# Crystals with the half-Heusler structure that contain fluorine and their minimum optical phonon frequency, lattice parameter a and band gap

Here we collect the minimum optical phonon frequency, lattice parameter a and band gap of 10 crystals with the half-Heusler structure that contain fluorine. The values come from calculations with PBEsol, run in Quantum ESPRESSO.

| crystal | min. optical phonon at Γ (cm⁻¹) | a (Å) | band gap (eV) |
|---|---|---|---|
| ZrNF | 255.63 | 5.150 | 3.20 |
| SrHF | 219.23 | 5.759 | 4.41 |
| LaOF | 236.16 | 5.697 | 4.98 |
| HfNF | 257.26 | 5.122 | 3.99 |
| PbHF | 116.57 | 5.795 | 0.00 |
| MgHF | 277.87 | 4.868 | 4.13 |
| ZnHF | 175.92 | 4.879 | 1.91 |
| BaHF | 184.43 | 6.189 | 3.64 |
| CdHF | 225.67 | 5.295 | 1.98 |
| TiNF | 170.80 | 4.871 | 1.55 |

In most cases, a larger band gap comes with a higher minimum optical phonon frequency. SrHF and ZrNF break the pattern. The band gap is 4.41 eV for SrHF and 3.20 eV for ZrNF. The minimum optical phonon frequency is 219.23 cm⁻¹ for SrHF and 255.63 cm⁻¹ for ZrNF, so that of SrHF is lower. The band gap ranges from 0.00 eV for PbHF to 4.98 eV for LaOF. The series TiNF 1.55 eV, ZrNF 3.20 eV, HfNF 3.99 eV changes one element down a group. Its band gap goes up at each step.